Films that contain nitrogen: minimum direct gap, mean nearest-neighbour distance and electron affinity

For each of 12 films that contain nitrogen, the table shows the minimum direct gap, mean nearest-neighbour distance and electron affinity. These are calculated values (LDA, VASP).

| crystal | crystal structure | film | minimum direct gap (eV) | mean nearest-neighbour distance (Å) | electron affinity (eV) |
|---|---|---|---|---|---|
| BN(110) | zinc blende | 9.0 Å | 2.588 | 1.5108 | 4.702 |
| Si2N2O(110) | Cmc2_1 | 9.3 Å | 3.812 | 1.6473 | 3.339 |
| Si3N4(0001) | – | 7 Å, N at the surface | 1.864 | 1.6731 | 4.169 |
| Si6AsN5O3(110) | – | 14 Å, As at the surface | 1.524 | 1.7011 | 4.816 |
| AlN(10-10) | wurtzite | 5.4 Å | 2.672 | 1.7847 | 3.356 |
| InAlN2(11-20) | P3m1 | 9.8 Å | 1.072 | 1.9083 | 4.492 |
| TaNO(001) | P2_1/c | 10.1 Å | 1.734 | 1.9623 | 5.494 |
| GaInAsN(11-20) | P3m1 | 3.5 Å | 1.210 | 2.0538 | 4.126 |
| ScAlN2(110) | P4/mmm | 12.8 Å | 1.083 | 2.0723 | 2.772 |
| InN(10-10) | wurtzite | 12.2 Å | 0.191 | 2.0909 | 5.204 |
| LaLuN2(110) | P4/mmm | 5.0 Å | 0.146 | 2.2459 | 2.400 |
| In3As2N(11-20) | P3m1 | 6.0 Å | 0.590 | 2.3534 | 4.762 |

The range of mean nearest-neighbour distance runs from 1.5108 Å for BN(110) up to 2.3534 Å for In3As2N(11-20). On the whole, the minimum direct gap drops as the mean nearest-neighbour distance rises, though not in every case. AlN(10-10) and Si3N4(0001) go against this. AlN(10-10) has the larger mean nearest-neighbour distance (1.7847 Å against 1.6731 Å), yet its minimum direct gap is larger (2.672 eV against 1.864 eV). Here is a further case. InAlN2(11-20) has a mean nearest-neighbour distance of 1.9083 Å and a minimum direct gap of 1.072 eV. GaInAsN(11-20) has a larger mean nearest-neighbour distance of 2.0538 Å, yet its minimum direct gap is larger, at 1.210 eV. Si2N2O(110) and Si3N4(0001) are almost level in mean nearest-neighbour distance, at 1.6473 Å and 1.6731 Å. In minimum direct gap they are well apart, at 3.812 eV and 1.864 eV.